### Mean nearest-neighbour distance, minimum direct gap and density of crystals of space group P-3m1

Calculated data: mean nearest-neighbour distance, minimum direct gap and density of 15 crystals of space group P-3m1. Method: optB88-vdW. Program: VASP. Mean atomic mass does not depend on the calculations. The formula fixes it.

| crystal | mean nearest-neighbour distance (Å) | mean atomic mass (u) | minimum direct gap (eV) | density (g/cm³) |
|---|---|---|---|---|
| Ga2TeSe | 2.5334 | 86.50 | 0.3 | 5.058 |
| HfTiS4 | 2.4949 | 59.10 | 0.4 | 4.693 |
| Pb3SeS2 | 3.0129 | 127.45 | 0.5 | 7.637 |
| Li2InRhO4 | 1.8645 | 36.95 | 0.5 | 4.790 |
| Pb3Te2Se | 3.1952 | 159.30 | 0.7 | 7.943 |
| HgPb2SeS2 | 2.9273 | 126.35 | 0.7 | 8.086 |
| K2PtC2 | 2.1011 | 59.46 | 1.0 | 4.182 |
| KAuBr2 | 3.0120 | 98.97 | 1.0 | 5.607 |
| Li2ScRhO4 | 1.8518 | 28.22 | 1.4 | 3.822 |
| CaBe2P2 | 2.3657 | 24.01 | 1.5 | 2.497 |
| AlGaCu2O4 | 1.8968 | 35.97 | 2.1 | 5.578 |
| Cs2PtF6 | 2.2259 | 63.88 | 2.6 | 5.764 |
| MgBe2P2 | 2.3026 | 20.86 | 2.9 | 2.413 |
| KTlBr2 | 3.2936 | 100.82 | 3.2 | 4.631 |
| K3NaS2O8 | 1.8067 | 23.74 | 5.7 | 2.738 |

The density of HgPb2SeS2 is 8.086 g/cm³, the highest here. The density of MgBe2P2 is 2.413 g/cm³, the lowest here. Mean atomic mass and density tend to rise together. Where the mean atomic mass is higher, the density is mostly higher. Compare KTlBr2 with AlGaCu2O4. KTlBr2 has the higher mean atomic mass (100.82 u against 35.97 u), but its density is lower (4.631 g/cm³ against 5.578 g/cm³). Why is KTlBr2 less dense than AlGaCu2O4 with heavier atoms? Its atoms take up more room, 36.2 Å³ per atom against 10.7 Å³. Split the table by whether the crystals contain lead. The 3 that do have a mean density of 7.889 g/cm³. The others average 4.314 g/cm³.